The table below gives the density and mean nearest-neighbour distance of 16 crystals that contain copper, as calculated with PBEsol in VASP 6.6.1. The mean atomic mass in the table was not calculated but follows from the formula of each crystal.

| crystal | density (g/cm³) | mean nearest-neighbour distance (Å) | mean atomic mass (u) |
|---|---|---|---|
| Ti3Ta2CuPt4 (P4mm) | 14.8 | 2.75 | 134.94 |
| Cu3Pt2 (R-3m) | 14.7 | 2.55 | 116.16 |
| TiCu2Pt (F-43m) | 11.4 | 2.60 | 92.51 |
| CuAg2PtSn2 (Immm) | 10.8 | 2.72 | 118.63 |
| Co3Cu (R-3m) | 9.4 | 2.43 | 60.09 |
| Al2NiCuRu2 (P4mm) | 8.4 | 2.52 | 63.06 |
| CuSe (Cmcm) | 6.2 | 2.34 | 71.26 |
| InCu3O2 (P2) | 6.2 | 1.91 | 56.24 |
| CuPN2 (I-42d) | 5.4 | 1.76 | 30.63 |
| RbHfCu3Se4 (P-43m) | 5.4 | 2.55 | 85.61 |
| AlCuTe2 (P-4m2) | 5.3 | 2.57 | 86.43 |
| Al8Cu3Ag (C222) | 4.7 | 2.54 | 42.86 |
| Al8CoCu3 (C2) | 4.5 | 2.45 | 38.79 |
| Al8CuRuMo2 (Pmm2) | 4.5 | 2.56 | 47.70 |
| Al6Cu2Ru (P-3m1) | 4.5 | 2.48 | 43.34 |
| Na2CuPS4 (I-4) | 2.7 | 2.30 | 33.59 |

The mean nearest-neighbour distance and the mean atomic mass broadly rise together: the crystals with a larger mean nearest-neighbour distance mostly have a higher mean atomic mass. This does not hold for Al8Cu3Ag and CuSe. The mean nearest-neighbour distance of Al8Cu3Ag is larger (2.54 Å against 2.34 Å), but its mean atomic mass is lower, at 42.86 u against 71.26 u. The mean nearest-neighbour distance is largest for Ti3Ta2CuPt4 (2.75 Å) and smallest for CuPN2 (1.76 Å). A clear difference in mean atomic mass (86.43 u against 42.86 u) is found between AlCuTe2 and Al8Cu3Ag, even though their mean nearest-neighbour distances (2.57 Å and 2.54 Å) are close.